## Calculated degree of spin polarisation near the Fermi level and density of states near the Fermi level of crystals that contain gallium

The degree of spin polarisation near the Fermi level and density of states near the Fermi level of 12 crystals that contain gallium are listed in the table below. All values were calculated at the PBEsol level with Quantum ESPRESSO. These calculations do not reveal whether each of the crystals can be produced. Several of them have so far been described only on paper.

```
crystal,structure,degree of spin polarisation (%),DOS within 0.2 eV of the Fermi level (states/eV per atom)
GaFeO3,cubic perovskite,21.16,0.4
GaCo,R-3m,48.59,0.8
MnGa,P4/mmm,27.13,0.5
MnGa,P2_13,24.64,0.9
GaCuSn2O6,Pmm2,55.94,0.2
MnGaPd2,Heusler,19.94,0.5
GaCoO3,cubic perovskite,63.03,0.7
GaFe2Co,Heusler,55.41,1.1
VGaSe4,Cmmm,34.23,0.6
GaCo2NiN,P4/mmm,17.59,0.7
TiGaO3,R3c,96.52,0.6
MnGaCu2Se4,I-4,99.87,0.3
```

The highest degree of spin polarisation near the Fermi level in the table is found for MnGaCu2Se4 (99.87 %), and the lowest for GaCo2NiN (17.59 %). When the density of states near the Fermi level is compared with the degree of spin polarisation near the Fermi level, no clear pattern emerges.